All values in the table were calculated with LDA in Quantum ESPRESSO 7.5 and give the density and volume per atom of 12 crystals that contain zirconium. Volumes from LDA are typically slightly smaller than measured ones, which makes the densities slightly too high.

| crystal | density (g/cm³) | volume per atom (Å³) |
|---|---|---|
| ZrAl3 (Cu3Au type) | 4.34 | 16.45 |
| Zr2HfNbN4 (P-6m2) | 9.53 | 11.10 |
| ZrSi (Pnma) | 5.86 | 16.92 |
| ZrS (wurtzite) | 5.01 | 20.43 |
| ZrHfCo4 (F-43m) | 11.10 | 12.60 |
| Zr3Pt (P6_3/mmc) | 10.18 | 19.12 |
| ZrTiO4 (P2_1) | 5.47 | 10.27 |
| ZrTiC2 (P-6m2) | 6.16 | 10.99 |
| ZrHfCo4Si4 (Cmmm) | 8.06 | 12.73 |
| ZrCoSb (half-Heusler) | 8.46 | 17.79 |
| Zr3O (R32) | 7.07 | 17.01 |
| Zr3C2 (R3m) | 6.57 | 15.04 |

In the table, the highest density belongs to ZrHfCo4 (11.10 g/cm³) and the lowest density to ZrAl3 (4.34 g/cm³). The density and the volume per atom show no clear relation in this table. The density follows as mean atomic mass over volume per atom, where mass in u divided by volume in Å³, times 1.6605, yields g/cm³.